Calculations with PBE in VASP supplied the density and volume per atom shown for the 18 crystals that contain germanium in this table. Mean atomic masses are listed for reference. They follow from the formulas rather than from the calculations.

```
crystal             mean atomic mass (u)  density (g/cm³)  volume per atom (Å³)
GeSb2Te4 (R3m)                       118            6.072                  32.3
RbGeN (Cmcm)                          57            4.853                  19.6
Ge2N (CdI2 type)                      53            5.719                  15.4
GeSn4 (I4/m)                         109            6.939                  26.2
Ge2Sb2S (P4/mmm)                      84            4.379                  31.9
Ge2Sb2Te (P4/mmm)                    103            4.753                  36.1
Si3Ge2 (P6_3/mmc)                     46            4.532                  16.8
In2Ge2O3 (Immm)                       60            4.986                  20.1
FeGe (WC type)                        64            7.832                  13.6
Li2Ge2N3 (I4/mmm)                     29            4.350                  11.0
Tb2GeO (I4_1/amd)                    102            8.404                  20.1
SiGe3 (Cu3Au type)                    61            5.394                  18.9
Tl2Cu2GeTe (R-3m)                    123            8.481                  24.0
TaGaGeSe (P4/mmm)                    101            8.413                  19.9
Si6Ge (P6/mmm)                        34            3.425                  16.7
CdGeTe4Br2 (I-42m)                   107            5.675                  31.3
Ga2GeO5 (F-43m)                       37            3.554                  17.1
Ge3N (Cu3Au type)                     58            6.136                  15.7
```

There is a broad tendency for the mean atomic mass to follow the density, so that a higher density mostly comes with a higher mean atomic mass. Compare Ge3N with Ge2Sb2Te. The former has the higher density, 6.136 g/cm³ against 4.753 g/cm³, but its mean atomic mass is lower, 58 u against 103 u. Although the atoms of Ge2Sb2Te are heavier, it is the less dense of the two because they take up more room, with a volume per atom of 36.1 Å³ against 15.7 Å³ for Ge3N.